The table lists defect formation energy and outward shift of the neighbours for 12 selenium vacancies, all calculated with PBE+D3(BJ) in VASP.

```
crystal,crystal structure,defect,defect formation energy (eV),mean outward shift of neighbours (Å)
W4TeSe7,Pm,"Se vacancy (site 4 of 7), cell of 23 atoms",3.323,-0.08
Ta3MoSe8,Cm,"Se vacancy (site 4 of 8), cell of 23 atoms",2.700,0.20
Hf2TeSe3,P2_1/m,"Se vacancy (site 1 of 3), cell of 23 atoms",3.930,0.05
HfSe2,CdI2 type,"Se vacancy, cell of 26 atoms",1.504,0.31
Ti2Pt3Se10,P-3m1,"Se vacancy (site 1 of 5), cell of 44 atoms",2.317,0.37
W2Se3S,P3m1,"Se vacancy (site 1 of 3), cell of 23 atoms",3.040,-0.08
ZrHf3Se8,P2/m,"Se vacancy (site 4 of 4), cell of 23 atoms",3.812,0.06
NbSeS,P-3m1,"Se vacancy, cell of 23 atoms",2.278,0.15
ZrHfSe4,P-3m1,"Se vacancy (next to 3 Hf), cell of 23 atoms",3.867,0.06
SnSe2,P6_3mc,"Se vacancy (site 1 of 2), −3% biaxial strain in the (0001) plane, cell of 23 atoms",1.320,-0.01
ZrHf2Se3S3,P3m1,"Se vacancy (site 3 of 3), cell of 35 atoms",3.650,0.04
GeSnSe4,P-3m1,"Se vacancy (next to 3 Sn), cell of 23 atoms",1.253,-0.01
```

Although the Se vacancy in Ti2Pt3Se10 and the Se vacancy in NbSeS hardly differ in defect formation energy (2.317 eV versus 2.278 eV), their outward shift of the neighbours values, 0.37 Å and 0.15 Å, are clearly different. Knowing the defect formation energy of a crystal here says little about its outward shift of the neighbours.

Neutral defects throughout, and the energies assume atoms are exchanged with the pure elements.